All values in the table below are results of calculations with EAM in LAMMPS 22 Jul 2025. They give the lattice parameter a, maximum zone-centre phonon frequency without LO shift, Poisson's ratio and elastic constant C33 of 9 crystals of space group P-4m2 that contain platinum.

\begin{tabular}{lrrrr}
\hline
crystal & a (Å) & max. phonon at Γ, no LO shift (cm⁻¹) & Poisson's ratio & C33 (GPa) \\
\hline
TiFeNi3Pt3 & 3.83 & 275 & 0.375 & 200.45 \\
Fe3Pd3Pt2 & 3.79 & 234 & 0.374 & 243.31 \\
FeCo3Pt4 & 3.78 & 258 & 0.370 & 227.01 \\
Co3Pd3PtW & 3.78 & 243 & 0.400 & 270.78 \\
Fe3Co2Pt7 & 3.76 & 227 & 0.371 & 290.03 \\
Fe2Co3Pt3 & 3.68 & 259 & 0.377 & 229.46 \\
Fe2Ni3Pt3 & 3.66 & 261 & 0.375 & 230.10 \\
Co3Ni3Pt2 & 3.60 & 283 & 0.363 & 241.91 \\
FeCo2Ni4Pt & 3.58 & 307 & 0.342 & 209.41 \\
\hline
\end{tabular}

Of all crystals listed, FeCo2Ni4Pt has the highest maximum zone-centre phonon frequency without LO shift (307 cm⁻¹) and Fe3Co2Pt7 the lowest (227 cm⁻¹). Crystals with a higher maximum zone-centre phonon frequency without LO shift tend to have a lower elastic constant C33. A counterexample is provided by Co3Ni3Pt2 and FeCo3Pt4. The maximum zone-centre phonon frequency without LO shift is 283 cm⁻¹ for Co3Ni3Pt2 and 258 cm⁻¹ for FeCo3Pt4, so that of Co3Ni3Pt2 is higher. The elastic constant C33 is 241.91 GPa for Co3Ni3Pt2 and 227.01 GPa for FeCo3Pt4, so that of Co3Ni3Pt2 is higher. The mean maximum zone-centre phonon frequency without LO shift is 282 cm⁻¹ over the 4 crystals that contain nickel and 244 cm⁻¹ over the remaining ones.